# Crystals that contain phosphorus with their calculated transverse speed of sound and mean nearest-neighbour distance

Below are 10 crystals that contain phosphorus with their transverse speed of sound and mean nearest-neighbour distance. The values come from PBE calculations run in Quantum ESPRESSO. No calculation lies behind the mean atomic mass. It follows directly from the formula.

```
crystal              transverse speed of sound (km/s)  mean nearest-neighbour distance (Å)  mean atomic mass (u)
GaBP2 (P-4m2)                                   4.686                               2.1233                    36
Al2PN (R3m)                                     4.421                               2.0604                    25
Al3BAs2P2 (Pmm2)                                3.980                               2.2999                    38
GaP (zinc blende)                               3.574                               2.3849                    50
Al2GaInP4 (P-4m2)                               3.548                               2.4102                    45
Al4SbAsP2 (R3m)                                 3.494                               2.4381                    46
Ga2AsP (P-4m2)                                  3.158                               2.4225                    61
AlGaIn2As2P2 (Pmm2)                             2.789                               2.4781                    67
CuPbPF (P4/mmm)                                 1.965                               2.3009                    80
YP (zinc blende)                                1.629                               2.7241                    60
```

GaBP2 has the highest transverse speed of sound in the table, 4.686 km/s. The lowest transverse speed of sound belongs to YP, at 1.629 km/s. There is a broad trend in the table. A higher mean atomic mass tends to go with a lower transverse speed of sound, though not in every case.

Not every crystal fits. AlGaIn2As2P2 has the higher mean atomic mass (67 u, against 60 u for YP) but the higher transverse speed of sound (2.789 km/s, against 1.629 km/s). Compare Ga2AsP and YP. Their mean atomic masses nearly match at 61 u and 60 u, while their transverse speeds of sound are 3.158 km/s and 1.629 km/s.

These results say nothing about whether each crystal can actually be made. Some are known only from calculations.